We begin with a table of 10 films that contain silicon, giving the surface energy, mean nearest-neighbour distance and work function of each as calculated with PBEsol in the program VASP.

| crystal | crystal structure | film | surface energy (J/m²) | mean nearest-neighbour distance (Å) | work function (eV) |
|---|---|---|---|---|---|
| Ni2SiGe(010) | P2_1/m | 10.1 Å | 1.9 | 2.2706 | 4.774 |
| CoIrSi4(11-20) | R-3m | 3.9 Å | 1.7 | 2.2747 | 4.934 |
| CoReSi2(001) | P2_1 | 9.3 Å | 2.7 | 2.3405 | 4.472 |
| Fe2Si(001) | I4/mmm | 4.4 Å | 3.1 | 2.3665 | 4.619 |
| TiIrSi2(001) | P2_1/m | 6.0 Å | 2.2 | 2.3883 | 4.923 |
| RuSi(001) | P2_13 | 9.4 Å | 2.4 | 2.4009 | 4.697 |
| YRh2Si2(100) | I4/mmm | 4.0 Å | 2.1 | 2.4301 | 4.370 |
| ThPd2Si2(100) | I4/mmm | 4.2 Å | 1.8 | 2.5265 | 4.308 |
| Ti2SiGe(010) | C2/m | 5.4 Å | 1.8 | 2.6165 | 4.116 |
| TiSi(010) | Cmmm | 12.4 Å | 1.4 | 2.6181 | 3.648 |

The work function and the mean nearest-neighbour distance broadly move in opposite directions: the crystals with a larger work function are, for the most part, those with a smaller mean nearest-neighbour distance. Compare TiIrSi2(001) with CoReSi2(001). The work function of TiIrSi2(001) is larger (4.923 eV against 4.472 eV), while its mean nearest-neighbour distance is larger (2.3883 Å against 2.3405 Å). At one end of the range of mean nearest-neighbour distances stands TiSi(010), with 2.6181 Å. At the other end is Ni2SiGe(010), with 2.2706 Å.